For this table we took 13 crystals that contain copper and ran PBEsol calculations in SIESTA to get their densities of states near the Fermi level. The geometries came from an earlier relaxation with PBE. The mean atomic mass column came from the formulas, not from the calculations.

| crystal | structure | mean atomic mass (u) | DOS within 0.2 eV of the Fermi level (states/eV per atom) |
|---|---|---|---|
| Al2NiCu4 | R3m | 52 | 0.400 |
| AlCu | R-3m | 45 | 0.326 |
| TiCu2Mo | Pmn2_1 | 68 | 1.112 |
| CuPt7 | Fm-3m | 179 | 1.265 |
| CuSn3O4 | P4/mmm | 60 | 0.504 |
| Cu3Pt2 | R-3m | 116 | 0.480 |
| InCu3Ag2Sn2 | Pm | 95 | 0.303 |
| CuGe3Se3S | R3m | 69 | 0.446 |
| CuPt2Mo2 | I4mm | 129 | 0.594 |
| Ba2CuI2Cl4 | I4/mmm | 82 | 0.363 |
| Ni3CuSn2 | Immm | 80 | 0.640 |
| AlNiCu | Cm | 50 | 0.506 |
| TiCuGe | Cmcm | 61 | 0.675 |

Put side by side, density of states near the Fermi level and mean atomic mass showed no clear relation for these crystals. Looking down the density of states near the Fermi level column, CuPt7 came out on top with 1.265 states/eV per atom, while InCu3Ag2Sn2 was at the other end with 0.303 states/eV per atom.